### Values of density and mean nearest-neighbour distance in crystals that contain strontium

Using the chgnet package and CHGNet 0.3.0, we obtained the density and mean nearest-neighbour distance of 15 crystals that contain strontium, listed in the table that follows. The mean atomic mass listed alongside is simply derived from each formula.

| crystal | structure | density (g/cm³) | mean atomic mass (u) | mean nearest-neighbour distance (Å) |
|---|---|---|---|---|
| SrAl4O7 | C2/c | 3.15 | 26 | 1.8263 |
| SrTiO3 | Amm2 | 4.93 | 37 | 2.0713 |
| BaSrTi2O6 | Pmm2 | 5.35 | 42 | 2.0790 |
| Sr2CuWO6 | I4/m | 6.61 | 52 | 2.0992 |
| Sr2VO4 | I4/mmm | 5.03 | 41 | 2.1200 |
| SrTi2SnO6 | P4/mmm | 5.38 | 40 | 2.1349 |
| BaSrTiRuO6 | P4mm | 6.07 | 47 | 2.1430 |
| Sr2ScTaO6 | P4/mmm | 6.05 | 50 | 2.1525 |
| SrNbO3 | Imma | 5.61 | 46 | 2.1595 |
| SrNbO3 | Pnma | 5.61 | 46 | 2.1659 |
| BaSrHfTiO6 | P4/nmm | 6.65 | 55 | 2.1738 |
| Sr2ZrPbO6 | Amm2 | 6.15 | 57 | 2.1911 |
| SrCrO2 | P4/mmm | 4.98 | 43 | 2.1962 |
| SrCo2P2 | I4/mmm | 5.37 | 53 | 2.4097 |
| SrCl2 | fluorite | 3.03 | 53 | 3.0450 |

On the whole, the mean nearest-neighbour distance rises with the mean atomic mass. The trend does not hold for Sr2CuWO6 and SrCrO2. Although the mean atomic mass of Sr2CuWO6 is higher (52 u versus 43 u), its mean nearest-neighbour distance (2.0992 Å) is smaller than that of SrCrO2 (2.1962 Å). The mean nearest-neighbour distance is largest for SrCl2 (3.0450 Å) and smallest for SrAl4O7 (1.8263 Å).